### Results for films with (001) faces: net spin moment per atom and mean nearest-neighbour distance

Using VASP at the PBE level, we calculated the net spin moment per atom and mean nearest-neighbour distance of 15 films with (001) faces. The values are listed below.

| crystal | crystal structure | film | net moment per atom (μB) | mean nearest-neighbour distance (Å) |
|---|---|---|---|---|
| ZrTiCu2(001) | – | 12 Å, Zr at the surface | 0.1 | 2.6265 |
| VO2(001) | P4_2/mnm | 7.1 Å | 0.2 | 1.8364 |
| Ti3Al2Cu(001) | P2/m | 13.6 Å | 0.2 | 2.6845 |
| Fe2Co3(001) | I4/mmm | 21.2 Å | 2.1 | 2.4202 |
| CoCu2(001) | I4/mmm | 22.5 Å | 0.5 | 2.4929 |
| CrO2(001) | P4_2/mnm | 7.3 Å | 0.7 | 1.7826 |
| Mn3Cu2O5(001) | – | 11 Å, Cu at the surface | 1.3 | 2.0294 |
| Mn2As(001) | P4/nmm | 19.0 Å | 1.7 | 2.4635 |
| Fe2Ni2Pt(001) | – | 13 Å, Pt at the surface | 1.5 | 2.5007 |
| Fe(001) | bcc | 18.5 Å | 2.4 | 2.4472 |
| Fe2Ru(001) | Fmmm | 18.7 Å | 1.9 | 2.4914 |
| CoNiPt(001) | P2/m | 6.4 Å | 1.0 | 2.5303 |
| VMnO4(001) | P2_1/c | 7.3 Å | 0.7 | 1.7994 |
| VF2(001) | rutile | 4.9 Å | 1.0 | 2.0260 |
| Fe2Ni3(001) | Immm | 12.6 Å | 1.5 | 2.4628 |

The mean nearest-neighbour distance and the net spin moment per atom do not appear to be related in any clear way for these crystals. At the top of the range for mean nearest-neighbour distance is Ti3Al2Cu(001), with 2.6845 Å. At the bottom is CrO2(001), with 1.7826 Å. Compare CoCu2(001) and Fe2Ru(001). Their mean nearest-neighbour distances are close, 2.4929 Å and 2.4914 Å, yet their net spin moments per atom are not: 0.5 μB for CoCu2(001) against 1.9 μB for Fe2Ru(001).